Calculated distance to the site's neighbours, change in volume per atom and substitution energy of point defects in crystals that contain silicon

Listed below are the distance to the site's neighbours, change in volume per atom and substitution energy of 10 point defects in crystals that contain silicon. All values were obtained from PET-OMAD-S calculations in UPET 0.3.1.

```json
[
  {"crystal": "Nb2WSi3C6", "crystal structure": "P3m1", "defect": "Sn-doped, cell of 48 atoms", "mean distance to neighbours (Å)": 2.3752, "change in volume (%)": 4.1, "substitution energy (eV)": 5.361},
  {"crystal": "NbReSi", "crystal structure": "P-62m", "defect": "Sb-doped, cell of 27 atoms", "mean distance to neighbours (Å)": 2.6796, "change in volume (%)": 3.5, "substitution energy (eV)": 2.841},
  {"crystal": "TiSi3C4", "crystal structure": "P3m1", "defect": "Sb-doped, cell of 32 atoms", "mean distance to neighbours (Å)": 2.0772, "change in volume (%)": 2.8, "substitution energy (eV)": 2.809},
  {"crystal": "Si5Ge3", "crystal structure": "Cm", "defect": "In-doped, cell of 32 atoms", "mean distance to neighbours (Å)": 2.5287, "change in volume (%)": 1.9, "substitution energy (eV)": 0.947},
  {"crystal": "TiCoNiSi3", "crystal structure": "R3m", "defect": "Mo-doped, −1% biaxial strain in the (0001) plane, cell of 24 atoms", "mean distance to neighbours (Å)": 2.5809, "change in volume (%)": 0.0, "substitution energy (eV)": 0.801},
  {"crystal": "SiAs2", "crystal structure": "Pa-3", "defect": "Te-doped, cell of 24 atoms", "mean distance to neighbours (Å)": 2.6682, "change in volume (%)": 2.5, "substitution energy (eV)": 0.485},
  {"crystal": "SrAl2Si2", "crystal structure": "P-3m1", "defect": "Zn-doped, cell of 30 atoms", "mean distance to neighbours (Å)": 2.5394, "change in volume (%)": -0.2, "substitution energy (eV)": 0.432},
  {"crystal": "Si3Ge2Sn", "crystal structure": "P3m1", "defect": "As-doped, cell of 36 atoms", "mean distance to neighbours (Å)": 2.5407, "change in volume (%)": 0.4, "substitution energy (eV)": 0.423},
  {"crystal": "SiGe", "crystal structure": "R-3m", "defect": "As-doped, cell of 32 atoms", "mean distance to neighbours (Å)": 2.4854, "change in volume (%)": 0.3, "substitution energy (eV)": 0.412},
  {"crystal": "WSi2", "crystal structure": "I4/mmm", "defect": "Mo-doped, cell of 27 atoms", "mean distance to neighbours (Å)": 2.6092, "change in volume (%)": -0.1, "substitution energy (eV)": -0.476}
]
```

Of the crystals in the table, Sn-doped Nb2WSi3C6 has the highest substitution energy (5.361 eV) and Mo-doped WSi2 the lowest substitution energy (-0.476 eV). The change in volume per atom tends to increase with the substitution energy: crystals whose substitution energy is higher mostly have a larger change in volume per atom. Although the substitution energy of Mo-doped TiCoNiSi3 (0.801 eV) is higher than that of As-doped Si3Ge2Sn (0.423 eV), the change in volume per atom of Mo-doped TiCoNiSi3 (0.0 %) is smaller than that of As-doped Si3Ge2Sn (0.4 %). A further exception is Zn-doped SrAl2Si2: its substitution energy of 0.432 eV is higher than that of As-doped SiGe (0.412 eV), yet its change in volume per atom of -0.2 % is smaller than that of As-doped SiGe (0.3 %). Energies are reported for neutral defects, with atoms added or removed relative to the pure elements.